**Data on point defects in crystals that contain titanium: density of states near the Fermi level, change in volume per atom and distance to the site's neighbours**

Calculated with PBEsol in GPAW 26.7.0, the density of states near the Fermi level, change in volume per atom and distance to the site's neighbours of 16 point defects in crystals that contain titanium are set out below.

```
crystal      crystal structure                                           defect  DOS within 0.4 eV of the Fermi level (states/eV per atom)  change in volume (%)  mean distance to neighbours (Å)
Ti5Ge3                P6_3/mcm                                            10% V                                                        0.7                  -1.5                           2.5971
TiMo                 CsCl type                        V-doped, cell of 32 atoms                                                        1.5                  -0.2                           2.7119
Ti2Ta3C5                  C2/m                                         16.7% Nb                                                        0.3                   0.0                           2.2109
Ti5Si3                P6_3/mcm                                            5% Nb                                                        0.7                   0.1                           2.9792
Ti2NbCo9                  Cmmm                                         5.56% Ni                                                        1.3                   0.1                           2.5180
Ti2AlC                P6_3/mmc                        B-doped, cell of 32 atoms                                                        0.4                   0.9                           2.1431
K2TiCuS4                 P-6m2                       Se-doped, cell of 32 atoms                                                        0.5                   1.2                           2.4670
Ti3Nb3Al2C4              P-3m1                                           25% In                                                        0.3                   1.3                           3.0480
TiSi                      Cmmm  25% Ge, +1.2% biaxial strain in the (100) plane                                                        0.6                   1.3                           2.7445
TiAl                      Pmmm                       In-doped, cell of 24 atoms                                                        1.0                   1.5                           2.9163
Ti2Al9W                 P4/mmm                       Sc-doped, cell of 24 atoms                                                        0.6                   1.5                           2.8393
Ti3Mo3Si2C4               P3m1                                         16.7% Hf                                                        0.4                   1.9                           2.2010
TiCo2              cubic Laves                                           25% Sc                                                        1.4                   2.2                           2.7930
LiTiS2                   P-3m1                                         12.5% As                                                        0.4                   2.2                           2.5445
HfTi3N2                   Amm2                                         16.7% Sn                                                        0.5                   3.9                           2.4051
TiTa3C4                   C2/m                                            25% S                                                        0.4                  11.0                           2.4869
```

Within this set of crystals, the density of states near the Fermi level cannot be read off from the change in volume per atom. The change in volume per atom ranges from -1.5 % for Ti5Ge3 with 10% V to 11.0 % for TiTa3C4 with 25% S.